Calculated change in volume per atom and maximum gap near the Fermi level of point defects in crystals that contain aluminium

We calculated the change in volume per atom and maximum gap near the Fermi level of 11 point defects in crystals that contain aluminium with PBEsol in the unnamed plane-wave code and list the results below.

| crystal | crystal structure | defect | change in volume (%) | max. gap near the Fermi level (eV) |
|---|---|---|---|---|
| NaLiAl2O4 | C2/m | Ba-doped, cell of 32 atoms | 16.55 | 3.62 |
| YAlO3 | R32 | 4.17% N | 0.54 | 2.92 |
| LaAlO3 | R-3c | Nb-doped, cell of 40 atoms | -0.33 | 2.90 |
| NbAlO4 | C2/m | S-doped, cell of 48 atoms | 2.41 | 2.75 |
| AlBiO3 | R3c | Sb-doped, cell of 40 atoms | 0.26 | 2.68 |
| Al2GaN3 | P3m1 | 4.17% C | 0.77 | 2.55 |
| Al4SnO8 | C2/m | 25% Pb | 13.60 | 2.16 |
| GaAlP2 | P3m1 | 2.78% Se | 0.52 | 1.40 |
| AlGaP2Se8 | C2 | 12.5% Cl | 12.50 | 0.90 |
| Zn3AlInO6 | R3m | Tl-doped, cell of 44 atoms | 2.48 | 0.78 |
| Sc3AlInN5 | Cm | C-doped, cell of 30 atoms | 0.77 | 0.68 |

- The smallest maximum gap near the Fermi level, 0.68 eV, belongs to C-doped Sc3AlInN5, and the largest, 3.62 eV, to Ba-doped NaLiAl2O4.
- Ranked by maximum gap near the Fermi level, the crystals show no orderly sequence in change in volume per atom.
- Crystals that contain oxygen, 7 in number, average 2.54 eV in maximum gap near the Fermi level, while the remainder average 1.38 eV.